# Computed bulk modulus, transverse speed of sound and mean nearest-neighbour distance for a set of crystals that contain nickel

The table below lists the bulk modulus, transverse speed of sound and mean nearest-neighbour distance of 8 crystals that contain nickel, all calculated with EAM in LAMMPS 22 Jul 2025.

```
crystal,bulk modulus (GPa),transverse speed of sound (km/s),mean nearest-neighbour distance (Å)
AlCoNiPt (Pmmm),158.6,2.1,2.62
Fe2Ni2Pd3Pt (Amm2),164.4,2.1,2.60
TiFeNi3Pt3 (P-4m2),193.4,2.0,2.56
Ni5Pd2 (Immm),151.8,2.4,2.52
Fe2Co3Ni3 (Pmc2_1),160.2,2.6,2.50
Co3Ni5 (P2/m),179.5,2.9,2.49
Co2Ni9Pt (P-3m1),191.4,2.7,2.48
FeCoNi8PdPt (Pm),179.2,2.5,2.47
```

Co3Ni5 stands out with the highest transverse speed of sound in the table (2.9 km/s), while the lowest transverse speed of sound belongs to TiFeNi3Pt3 (2.0 km/s). Crystals with a higher transverse speed of sound tend to have a smaller mean nearest-neighbour distance, although the trend is not strict. One exception is worth pointing out: Co3Ni5 has a higher transverse speed of sound than FeCoNi8PdPt (2.9 km/s against 2.5 km/s), but its mean nearest-neighbour distance is larger, 2.49 Å compared with 2.47 Å.